Below you'll find band gap and formation energy for 7 crystals of space group R-3m that contain rhenium. These are calculated values (PBEsol, run in the unnamed code).

| crystal | band gap (eV) | formation energy (eV/atom) |
|---|---|---|
| BaReF6 | 1.6 | −2.783 |
| SrReF6 | 1.6 | −2.732 |
| CaReF6 | 1.6 | −2.638 |
| RePbF6 | 1.2 | −2.121 |
| Ta2Re3 | 0.0 | −0.172 |
| LiDy4Cd2Re | 0.0 | −0.063 |
| Re2W3 | 0.0 | 0.083 |

The band gap and the formation energy tend to move in opposite directions here. Where the band gap is larger, the formation energy is usually lower. Down one group of the periodic table, CaReF6 −2.638 eV/atom, SrReF6 −2.732 eV/atom, BaReF6 −2.783 eV/atom, the formation energy drops at each step.